## Computed density of states near the Fermi level, Fermi velocity and volume per atom for crystals of space group R-3m

Calculations with OFR2, run in VASP, provide the density of states near the Fermi level, Fermi velocity and volume per atom of the 6 crystals of space group R-3m below.

| crystal | DOS within 0.2 eV of the Fermi level (states/eV per atom) | mean Fermi velocity (×10⁵ m/s) | volume per atom (Å³) |
|---|---|---|---|
| ThBi | 1.094 | 5.231 | 30.20 |
| AuSn | 0.427 | 13.482 | 22.39 |
| InCd2N | 0.419 | 5.057 | 18.50 |
| Mg2InN | 0.279 | 5.449 | 16.60 |
| Hf2AlC | 0.279 | 5.593 | 16.30 |
| Ti2AlC | 0.357 | 4.169 | 13.79 |

Crystals with a larger volume per atom tend to have a higher density of states near the Fermi level as well, though not in every case. Compared with Ti2AlC, Mg2InN has a larger volume per atom (16.60 Å³ against 13.79 Å³) and still a density of states near the Fermi level that is lower (0.279 states/eV per atom against 0.357 states/eV per atom). At 30.20 Å³, the volume per atom of ThBi is the largest in the table. The smallest volume per atom belongs to Ti2AlC, with 13.79 Å³.